The following table gives calculated mean nearest-neighbour distance and formation energy for 10 crystals that contain niobium. The calculations used r2SCAN and were carried out in GPAW.

```
crystal     structure  mean nearest-neighbour distance (Å)  formation energy (eV/atom)
LaLuTaNbO8         P2                               1.9767                      −3.458
Nb2V3WC3           R3                               2.0751                      −0.499
Ta5NbN6         P-62m                               2.0828                      −1.354
Ta3NbC4          Pmmm                               2.2220                      −0.723
Nb3Al2W3C4       P3m1                               2.2664                      −0.295
TaNb2P3          Fdd2                               2.5352                      −1.089
Nb3AlPtMo3         R3                               2.5861                      −0.278
Nb6GaSn          Pm-3                               2.6342                      −0.218
TaNbAl6        P4/mmm                               2.7130                      −0.431
Nb3Al5           Pmmm                               2.7599                      −0.373
```

The mean nearest-neighbour distance spans a range from 1.9767 Å for LaLuTaNbO8 up to 2.7599 Å for Nb3Al5. In most rows, a larger mean nearest-neighbour distance is paired with a higher formation energy. Treat this as a tendency, not a rule. A counterexample: TaNb2P3 (mean nearest-neighbour distance 2.5352 Å, formation energy −1.089 eV/atom) and Nb2V3WC3 (mean nearest-neighbour distance 2.0751 Å, formation energy −0.499 eV/atom). The mean nearest-neighbour distance of TaNb2P3 is larger, yet its formation energy is lower. TaNbAl6 and Nb3Al2W3C4 are a further exception. The mean nearest-neighbour distance is larger for TaNbAl6 (2.7130 Å) than for Nb3Al2W3C4 (2.2664 Å), but the formation energy does not follow, since −0.431 eV/atom for TaNbAl6 is lower than −0.295 eV/atom for Nb3Al2W3C4.